## Crystals of two elements with their computed Young's modulus, mean nearest-neighbour distance, maximum zone-centre phonon frequency without LO shift and bulk modulus

Here you will find 11 crystals of two elements with their Young's modulus, mean nearest-neighbour distance, maximum zone-centre phonon frequency without LO shift and bulk modulus, each value calculated using PET-OMat-S as implemented in UPET.

| crystal | structure | Young's modulus (GPa) | mean nearest-neighbour distance (Å) | max. phonon at Γ, no LO shift (cm⁻¹) | bulk modulus (GPa) |
|---|---|---|---|---|---|
| CdAg | CsCl type | 45.56 | 2.938 | 121.6 | 71.3 |
| TaIr3 | Cu3Au type | 493.62 | 2.775 | 168.8 | 307.7 |
| Zn2Cu3 | Immm | 101.74 | 2.585 | 210.1 | 117.6 |
| Pd7W | Fm-3m | 197.97 | 2.781 | 218.4 | 197.1 |
| FePb2 | rutile | 86.05 | 2.607 | 231.1 | 74.7 |
| Ni3Au | Pmmm | 152.12 | 2.488 | 251.3 | 179.1 |
| Co3Cu | R-3m | 210.40 | 2.468 | 268.9 | 176.0 |
| Co7Pt | Fmm2 | 235.32 | 2.493 | 287.7 | 165.6 |
| Al7Co | C2/m | 86.39 | 2.656 | 400.9 | 95.5 |
| Bi3N5 | Imm2 | 74.74 | 2.240 | 557.4 | 92.7 |
| MoB2 | P6_3/mmc | 525.84 | 1.935 | 899.8 | 308.4 |

Of all entries, CdAg has the largest mean nearest-neighbour distance (2.938 Å) and MoB2 has the smallest mean nearest-neighbour distance (1.935 Å). There is a general tendency for a larger mean nearest-neighbour distance to go with a lower maximum zone-centre phonon frequency without LO shift. Do not expect it to hold for every pair. Compare Al7Co with Ni3Au. The mean nearest-neighbour distance is 2.656 Å for Al7Co and 2.488 Å for Ni3Au, so Al7Co has the larger mean nearest-neighbour distance. Even so, its maximum zone-centre phonon frequency without LO shift is higher: 400.9 cm⁻¹ against 251.3 cm⁻¹.